## Results for crystals that contain mercury: volume per atom and formation energy

This table contains volume per atom and formation energy of 7 crystals that contain mercury. The values come from PET-OMat-S calculations run in UPET. Mean atomic masses are derived from the formulas, not from the calculations.

| crystal | structure | volume per atom (Å³) | mean atomic mass (u) | formation energy (eV/atom) |
|---|---|---|---|---|
| Cd2HgTe3 | Imm2 | 36.6 | 135 | -0.36 |
| CsHgBr3 | cubic perovskite | 36.8 | 115 | -1.12 |
| GaHg | P2_13 | 23.5 | 135 | 0.09 |
| Cu2HgSnSe4 | I-42m | 25.5 | 95 | -0.27 |
| HgCdTe2 | Pmc2_1 | 36.7 | 142 | -0.30 |
| BeHg2Te3 | Imm2 | 31.4 | 132 | -0.20 |
| ZnHg2Te3 | I2_12_12_1 | 30.6 | 142 | -0.16 |

- Of all entries, CsHgBr3 shows the largest volume per atom (36.8 Å³) and GaHg the smallest (23.5 Å³).
- Crystals with a higher formation energy tend to have a smaller volume per atom.
- Compared with Cd2HgTe3, HgCdTe2 has a higher formation energy (-0.30 eV/atom against -0.36 eV/atom) but a larger volume per atom (36.7 Å³ against 36.6 Å³), contrary to the tendency.